### Crystals of two elements, calculated effective electron mass, density and band gap

18 crystals of two elements. Columns: effective electron mass, density and band gap. Values calculated with LDA, run in VASP 6.6.1. The mean atomic mass column comes from the formula, not from the calculations.

| crystal | structure | electron mass (mₑ) | mean atomic mass (u) | density (g/cm³) | band gap (eV) |
|---|---|---|---|---|---|
| SiO2 | P2_13 | 0.551 | 20 | 2.26 | 5.6 |
| BN | wurtzite | 0.407 | 12 | 3.57 | 4.9 |
| Si3N4 | P31c | 0.693 | 20 | 3.20 | 4.6 |
| GeO2 | P2_13 | 0.451 | 35 | 3.81 | 3.5 |
| Na2Se | antifluorite | 0.218 | 42 | 2.83 | 2.0 |
| SnO2 | P2_13 | 0.384 | 50 | 4.36 | 2.0 |
| GeC | R3m | 0.357 | 42 | 5.91 | 1.9 |
| Ag2S | Pn-3m | 0.369 | 83 | 5.65 | 1.8 |
| AlAs | wurtzite | 0.304 | 51 | 3.76 | 1.6 |
| Ag2Se | Pn-3m | 0.267 | 98 | 5.82 | 1.5 |
| AlP | zinc blende | 0.314 | 29 | 2.39 | 1.4 |
| Al2Se3 | R-3c | 0.103 | 58 | 4.83 | 1.3 |
| GaP | R-3m | 0.268 | 50 | 4.25 | 0.7 |
| SiC3 | Fmm2 | 0.399 | 16 | 3.23 | 0.6 |
| Na3Sb | Fm-3m | 0.060 | 48 | 3.23 | 0.6 |
| CdSe | wurtzite | 0.048 | 96 | 5.81 | 0.5 |
| Si7Ge | R3m | 0.264 | 34 | 2.78 | 0.4 |
| PdAs2 | C2/c | 0.203 | 85 | 7.50 | 0.3 |

- Range of effective electron mass: from 0.048 mₑ for CdSe to 0.693 mₑ for Si3N4.
- Crystals with a larger effective electron mass mostly have a larger band gap as well.
- Counterexample: effective electron mass of SiC3 is larger than that of Na2Se (0.399 mₑ, 0.218 mₑ), yet the band gap of SiC3 is smaller (0.6 eV, 2.0 eV).
- Mean effective electron mass: 0.477 mₑ for the 4 crystals that contain silicon, 0.268 mₑ for the others.
- SiO2 0.551 mₑ, GeO2 0.451 mₑ, SnO2 0.384 mₑ. Effective electron mass decreases with each step down the group.

Measured band gaps are usually larger than those from LDA.